Crystals of four elements: band gaps

The following band gaps of 8 crystals of four elements come from calculations I ran in VASP with r2SCANh. The crystal structures were relaxed beforehand with PBEsol. The mean atomic mass needs no calculation. I derived it from the formula of each crystal.

| crystal | structure | band gap (eV) | mean atomic mass (u) |
|---|---|---|---|
| ScAuTeS | Pmm2 | 0.756 | 100 |
| BaCaLi2Sb2 | P-3m1 | 0.992 | 72 |
| RbYCdN2 | P222 | 1.127 | 63 |
| LuScTa2O8 | P2 | 5.581 | 59 |
| Li4Zn3CdAs4 | P-43m | 1.561 | 53 |
| ZrHf2TiO8 | I-4 | 4.715 | 52 |
| NaLiTa2O6 | R3 | 5.975 | 49 |
| ScAlGa2N4 | Pm | 3.982 | 33 |

At the top end of band gap is NaLiTa2O6 with 5.975 eV. At the bottom end is ScAuTeS with 0.756 eV. As a rule, a larger band gap goes with a lower mean atomic mass here, with some exceptions. The tendency does not hold for LuScTa2O8 and ScAlGa2N4. Although LuScTa2O8 has the larger band gap, 5.581 eV compared with 3.982 eV, its mean atomic mass of 59 u is higher than the 33 u of ScAlGa2N4. Taking only the 3 crystals that contain oxygen, the mean band gap is 5.424 eV, compared with 1.684 eV for all other entries.